**Point defects in crystals that contain magnesium and their change in volume per atom and distance to the site's neighbours**

Set out below are the change in volume per atom and distance to the site's neighbours of 17 point defects in crystals that contain magnesium. Every value was calculated with SIESTA, using PBE.

```
crystal     crystal structure                      defect  change in volume (%)  mean distance to neighbours (Å)
KMgF3        cubic perovskite                      25% Bi                13.553                            2.394
Mg4SiGeO8                P3m1  Sb-doped, cell of 28 atoms                 6.671                            2.378
MgCd2S3                Pmn2_1                    16.7% Sb                 4.648                            2.859
MgCuPI                   Pmm2                      25% Te                 4.155                            2.742
Ba4MgZnAs4               I222                      25% Cs                 3.698                            3.582
LiMg2                   P-3m1  Pb-doped, cell of 24 atoms                 1.025                            3.199
MgZn3O4                  Pmm2                     12.5% N                 0.977                            2.015
Mg2Zn3CdS6               P3m1                     5.56% P                 0.236                            2.369
Li3Mg3Hg2               P-6m2  Al-doped, cell of 24 atoms                 0.052                            2.978
NaLaMg4Bi4               P2/m                    12.5% Te                -0.243                            3.195
BaMg2Bi2                P-3m1                    8.33% Sn                -0.323                            2.926
MgZnSe2                P6_3mc                    12.5% Cu                -0.370                            2.483
MgPbSeS                   R3m   P-doped, cell of 28 atoms                -0.429                            2.748
MgCd4Se4S                Imm2                      25% As                -0.436                            2.695
Mg2VBr6                 P-31m                    5.56% Se                -0.603                            2.571
SrMg2Bi2                P-3m1                      25% Sn                -0.863                            2.959
Mg                        hcp                    6.25% Ag                -2.939                            3.106
```

As far as these crystals are concerned, the distance to the site's neighbours and the change in volume per atom seem to vary independently. The distance to the site's neighbours ranges from 2.015 Å for MgZn3O4 with 12.5% N to 3.582 Å for Ba4MgZnAs4 with 25% Cs.